# Table of Poisson's ratio, longitudinal speed of sound and maximum zone-centre phonon frequency without LO shift for crystals of two elements

Values of Poisson's ratio, longitudinal speed of sound and maximum zone-centre phonon frequency without LO shift for 14 crystals of two elements follow. They were calculated with LDA in the unnamed code.

| crystal | Poisson's ratio | longitudinal speed of sound (km/s) | max. phonon at Γ, no LO shift (cm⁻¹) |
|---|---|---|---|
| ThPt3 (Cu3Au type) | 0.380 | 3.90 | 151.3 |
| ThRh3 (Cu3Au type) | 0.308 | 4.93 | 184.4 |
| TaPt3 (Cu3Au type) | 0.372 | 4.47 | 165.6 |
| Si7Ge3 (Cm) | 0.224 | 7.10 | 499.9 |
| FeCo (CsCl type) | 0.319 | 6.52 | 245.6 |
| CoPt7 (Fm-3m) | 0.356 | 4.52 | 217.3 |
| TiNi5 (F-43m) | 0.294 | 6.71 | 480.4 |
| VN (rock salt) | 0.280 | 9.76 | 408.7 |
| Sc4C3 (R-3m) | 0.355 | 7.43 | 619.2 |
| Tl4C3 (R-3m) | 0.325 | 3.43 | 453.8 |
| MnFe (CsCl type) | 0.323 | 7.04 | 242.6 |
| MoPb2 (P6_222) | 0.312 | 3.64 | 162.7 |
| Zn2Ge (antifluorite) | 0.412 | 3.86 | 174.2 |
| NbPt3 (Cu3Au type) | 0.355 | 4.76 | 174.2 |

Sc4C3 has the highest maximum zone-centre phonon frequency without LO shift (619.2 cm⁻¹), ThPt3 the lowest maximum zone-centre phonon frequency without LO shift (151.3 cm⁻¹). Maximum zone-centre phonon frequency without LO shift and longitudinal speed of sound tend to rise together. The trend does not hold for Tl4C3 and NbPt3. Tl4C3 has the higher maximum zone-centre phonon frequency without LO shift, 453.8 cm⁻¹ against 174.2 cm⁻¹, but its longitudinal speed of sound is lower, 3.43 km/s against 4.76 km/s. For the 4 crystals that contain platinum, the maximum zone-centre phonon frequency without LO shift averages 177.1 cm⁻¹. The remaining crystals average 347.1 cm⁻¹.